Fermi velocity and density of states near the Fermi level across crystals of the WC type

Calculations with MS2 in GPAW gave the Fermi velocity and density of states near the Fermi level listed here. The table holds 7 crystals of the WC type. Before these calculations, the structures had been relaxed with PBEsol. Note on the mass column: it is taken from the formula, not from the calculations.

| crystal | mean Fermi velocity (×10⁵ m/s) | DOS within 0.2 eV of the Fermi level (states/eV per atom) | mean atomic mass (u) |
|---|---|---|---|
| ZrHf | 3.644 | 0.8 | 134.9 |
| InAg | 11.402 | 0.3 | 111.3 |
| HfAl | 3.770 | 1.1 | 102.7 |
| MoP | 6.385 | 0.4 | 63.5 |
| AlAg | 10.137 | 0.2 | 67.4 |
| SrLa | 2.365 | 1.6 | 113.3 |
| AlP | 11.864 | 0.3 | 29.0 |

As a rule, a higher Fermi velocity comes with a lower density of states near the Fermi level. The rule is not strict. The tendency does not hold for AlP and AlAg. The Fermi velocity is 11.864 ×10⁵ m/s for AlP and 10.137 ×10⁵ m/s for AlAg. The density of states near the Fermi level is 0.3 states/eV per atom for AlP and 0.2 states/eV per atom for AlAg, so higher for AlP. AlP has the highest Fermi velocity, at 11.864 ×10⁵ m/s. SrLa has the lowest, at 2.365 ×10⁵ m/s.